The values in the table come from rVV10 calculations in Quantum ESPRESSO 7.5 and give the minimum direct gaps of 7 crystals that contain arsenic. A relaxation with PBEsol provides the crystal structures used here. The formula fixes the mean atomic mass, so this column does not depend on the calculations.

<table>
<tr><th>crystal</th><th>minimum direct gap (eV)</th><th>mean atomic mass (u)</th></tr>
<tr><td>Mg2As2O7 (C2/m)</td><td>3.207</td><td>28.2</td></tr>
<tr><td>Al5As2P3 (I-4m2)</td><td>1.642</td><td>37.8</td></tr>
<tr><td>Cd2As2O7 (C2/m)</td><td>1.996</td><td>44.2</td></tr>
<tr><td>AlCuAs2P2 (C2)</td><td>1.224</td><td>50.4</td></tr>
<tr><td>Ga5As2P3 (I-4m2)</td><td>1.140</td><td>59.1</td></tr>
<tr><td>Al3In2As5 (I-4m2)</td><td>0.777</td><td>68.5</td></tr>
<tr><td>GaAs (zinc blende)</td><td>0.217</td><td>72.3</td></tr>
</table>

The minimum direct gap is largest for Mg2As2O7, at 3.207 eV, and smallest for GaAs, at 0.217 eV. Crystals with a higher mean atomic mass tend to have a smaller minimum direct gap, though the relation is not strict. An exception is Cd2As2O7: its mean atomic mass of 44.2 u is higher than that of Al5As2P3 (37.8 u), while its minimum direct gap of 1.996 eV is larger than that of Al5As2P3 (1.642 eV).